Calculated density and formation energy for crystals that contain nitrogen

Listed below are the density and formation energy of 13 crystals that contain nitrogen. The values were calculated with GPAW 26.7.0 at the PBEsol level.

\begin{tabular}{lrr}
\hline
crystal & density (g/cm³) & formation energy (eV/atom) \\
\hline
Ta5NbN6 (Pmm2) & 14.1 & -1.338 \\
Hf2NbC2N (P3m1) & 11.6 & -1.155 \\
TaNb5N6 (Pmm2) & 9.5 & -1.359 \\
Zr2HfTiN4 (Cmme) & 8.7 & -1.902 \\
TiNb5N6 (P-6m2) & 8.1 & -1.435 \\
TiMoN2 (Pmm2) & 7.4 & -1.256 \\
V3Al2MoN2 (P3m1) & 5.8 & -0.726 \\
NaSbN2 (R-3m) & 5.8 & 0.019 \\
B3SbAs2N2 (P3m1) & 5.4 & 0.203 \\
Sr2TiN2Cl2 (I4/mmm) & 4.3 & -1.758 \\
ScAlN2 (R-3m) & 4.3 & -1.636 \\
NbNO5 (P4/nmm) & 4.2 & -1.204 \\
Sc2AlN3 (I-4m2) & 3.4 & -1.535 \\
\hline
\end{tabular}

For the crystals considered here, formation energy and density vary largely independently of each other. The highest density is found for Ta5NbN6 (14.1 g/cm³), the lowest for Sc2AlN3 (3.4 g/cm³). Ta5NbN6 and TaNb5N6 have nearly the same formation energy (-1.338 eV/atom and -1.359 eV/atom) but clearly different densities (14.1 g/cm³ and 9.5 g/cm³).